Using PBE in VASP, we obtained the surface energy and electron affinity of 15 films with (11-20) faces. The table shows them.

<table>
<tr><th>crystal</th><th>crystal structure</th><th>film</th><th>surface energy (J/m²)</th><th>electron affinity (eV)</th></tr>
<tr><td>ZnAlInO4(11-20)</td><td>R3m</td><td>4.9 Å</td><td>1.120</td><td>4.48</td></tr>
<tr><td>Mg2ZnTe2S(11-20)</td><td>P3m1</td><td>6.5 Å</td><td>0.213</td><td>3.60</td></tr>
<tr><td>LiBC(11-20)</td><td>P6_3/mmc</td><td>6.9 Å</td><td>2.757</td><td>3.40</td></tr>
<tr><td>SiC3(11-20)</td><td>R3m</td><td>5.7 Å</td><td>1.057</td><td>4.58</td></tr>
<tr><td>Si6SnC(11-20)</td><td>R3m</td><td>3.8 Å</td><td>0.773</td><td>4.49</td></tr>
<tr><td>ZnCdHgSe3(11-20)</td><td>P3m1</td><td>8.6 Å</td><td>0.178</td><td>4.51</td></tr>
<tr><td>CdS(11-20)</td><td>wurtzite</td><td>4.2 Å</td><td>0.267</td><td>3.83</td></tr>
<tr><td>AlIn4Sb3N2(11-20)</td><td>R3m</td><td>8.3 Å</td><td>0.125</td><td>4.35</td></tr>
<tr><td>Zn2CdTe3(11-20)</td><td>P3m1</td><td>8.9 Å</td><td>0.195</td><td>3.70</td></tr>
<tr><td>Ga4SbAsP2(11-20)</td><td>R3m</td><td>8.1 Å</td><td>0.489</td><td>3.92</td></tr>
<tr><td>LiNbS2(11-20)</td><td>P6_3/mmc</td><td>6.7 Å</td><td>1.435</td><td>3.92</td></tr>
<tr><td>LuYO3(11-20)</td><td>P3m1</td><td>5.4 Å</td><td>1.487</td><td>1.71</td></tr>
<tr><td>Li2ZnSi3(11-20)</td><td>P3m1</td><td>4.1 Å</td><td>0.730</td><td>3.65</td></tr>
<tr><td>Ga3AlN4(11-20)</td><td>P3m1</td><td>6.4 Å</td><td>1.741</td><td>3.95</td></tr>
<tr><td>AlGaBiAs(11-20)</td><td>R3m</td><td>8.6 Å</td><td>0.344</td><td>3.93</td></tr>
</table>

The electron affinity does not follow the surface energy in any clear way here. For electron affinity, SiC3(11-20) stands at the top with 4.58 eV. LuYO3(11-20) stands at the bottom with 1.71 eV.